### Table of maximum atomic spin moment and maximum gap near the Fermi level for point defects in crystals that contain iodine

We calculated the maximum atomic spin moment and maximum gap near the Fermi level of 7 point defects in crystals that contain iodine with r2SCAN+rVV10 in VASP. The results are collected in the table below. The crystal structures were relaxed beforehand with a different method, PBE+D3(BJ).

| crystal | crystal structure | defect | max. spin moment of an atom (μB) | max. gap near the Fermi level (eV) |
|---|---|---|---|---|
| MgCdI2Br2 | Pmm2 | 25% Te | 0.47 | 1.82 |
| Sn2I3Br | P3m1 | Sn vacancy (next to 6 I), cell of 23 atoms | 0.14 | 1.76 |
| SbSI | Pnma | Se-doped, cell of 24 atoms | 0.37 | 1.44 |
| PI3 | R-3 | F interstitial, cell of 33 atoms | 0.16 | 1.38 |
| SbSeI | Pnma | Se-on-I antisite, cell of 24 atoms | 0.31 | 1.20 |
| Sb4S4I3Br | Pm | As-doped, cell of 24 atoms | 0.18 | 1.04 |
| Sb2SeSI2 | P2_1/m | Ti-doped, cell of 24 atoms | 0.83 | 0.74 |

Among these crystals, the maximum gap near the Fermi level ranges from 0.74 eV for Ti-doped Sb2SeSI2 to 1.82 eV for MgCdI2Br2 with 25% Te. There is no clear trend linking the maximum gap near the Fermi level to the maximum atomic spin moment in this set of crystals.